We calculated the maximum shift of a host atom, defect formation energy and outward shift of the neighbours of 13 point defects in crystals that contain cobalt with PET-OMat-S. The runs were done in UPET 0.3.1. The table shows the results.

| crystal | crystal structure | defect | max. shift of a host atom (Å) | defect formation energy (eV) | mean outward shift of neighbours (Å) |
|---|---|---|---|---|---|
| CoCl2 | – | Cl vacancy, sheet, cell of 35 atoms | 0.34 | 1.74 | 0.34 |
| CoPdTe4 | P2/m | Pd-on-Co antisite, −1.6% biaxial strain in the (001) plane, cell of 24 atoms | 0.20 | -0.27 | 0.16 |
| Co3Si2SeS | R3m | Si-on-S antisite, cell of 28 atoms | 0.15 | 0.66 | 0.03 |
| CoNi2Si6 | P-3m1 | Si-on-Ni antisite, cell of 36 atoms | 0.12 | 3.31 | 0.12 |
| TaNbCo4 | F-43m | Ta-on-Co antisite, cell of 24 atoms | 0.11 | 0.74 | 0.05 |
| CoNiGe4 | R-3m | Co vacancy, cell of 23 atoms | 0.10 | 1.39 | -0.04 |
| CoNi3Si8 | Pm-3m | Ni-on-Si antisite, cell of 24 atoms | 0.10 | 0.23 | 0.09 |
| TaCo2Ru | P4/mmm | Ru-on-Ta antisite, cell of 32 atoms | 0.05 | 1.79 | -0.05 |
| CoRuMo2 | P4/mmm | Ru-on-Mo antisite, cell of 32 atoms | 0.04 | -0.04 | -0.03 |
| Al2CoCu | P4/mmm | Cu-on-Co antisite, cell of 32 atoms | 0.04 | 0.87 | 0.04 |
| Fe2CoNiB4 | Pm | Fe-on-Ni antisite, cell of 32 atoms | 0.04 | -0.22 | -0.02 |
| Al3FeCo4 | Im-3m | Co-on-Al antisite, cell of 32 atoms | 0.02 | 1.65 | -0.02 |
| AlCo | CsCl type | Co-on-Al antisite, cell of 32 atoms | 0.02 | 0.52 | 0.00 |

The mean maximum shift of a host atom is 0.03 Å for the crystals that contain aluminium. There are 3 of them. The mean for all other crystals is 0.12 Å. The outward shift of the neighbours and the maximum shift of a host atom tend to rise together. A larger outward shift of the neighbours mostly goes with a larger maximum shift of a host atom. Compare the Co-on-Al antisite in AlCo and the Ru-on-Ta antisite in TaCo2Ru. The Co-on-Al antisite in AlCo has a larger outward shift of the neighbours, 0.00 Å against -0.05 Å. Yet its maximum shift of a host atom is smaller, 0.02 Å against 0.05 Å. The defects are neutral. Their energies are for atoms exchanged with the pure elements.